# Net spin moment per atom, formation energy, density and mean nearest-neighbour distance of crystals that contain iron

Tabulated are calculated net spin moment per atom, formation energy, density and mean nearest-neighbour distance (PBEsol, VASP 6.6.1) for 12 crystals that contain iron.

```
crystal	structure	net moment per atom (μB)	formation energy (eV/atom)	density (g/cm³)	mean nearest-neighbour distance (Å)
FeNiPt2	P3m1	0.97	-0.04	15.79	2.53
FeCo2Pd	C2/m	1.64	0.16	9.68	2.49
ZnFeNi2	Pmmm	0.87	-0.12	8.86	2.48
FeNi	Imma	1.61	-0.01	8.81	2.47
Fe2CoNi5	P4/mmm	1.27	-0.07	9.11	2.45
Fe3Co3Ni2	P2/c	1.70	0.02	8.96	2.43
FeCo4	I4/mmm	1.76	0.03	9.18	2.43
GaFeCo2	Cmmm	1.25	-0.20	8.99	2.42
CaFeBrO2	C2/m	0.78	-1.92	4.16	2.20
Fe3NiO4	Pmmm	1.75	-0.81	6.37	2.11
La2CrFeO6	R-3	0.20	-2.70	6.90	2.03
NaHf2FeO6	Amm2	0.50	-2.51	6.57	2.01
```

Formation energy and net spin moment per atom tend to increase together across the table. Counter to this, the net spin moment per atom of FeNiPt2 (0.97 μB) is smaller than that of Fe3NiO4 (1.75 μB), although FeNiPt2 has the higher formation energy (−0.04 eV/atom against −0.81 eV/atom). Averaged over the 4 crystals that contain oxygen, the net spin moment per atom is 0.81 μB. The remaining crystals average 1.38 μB.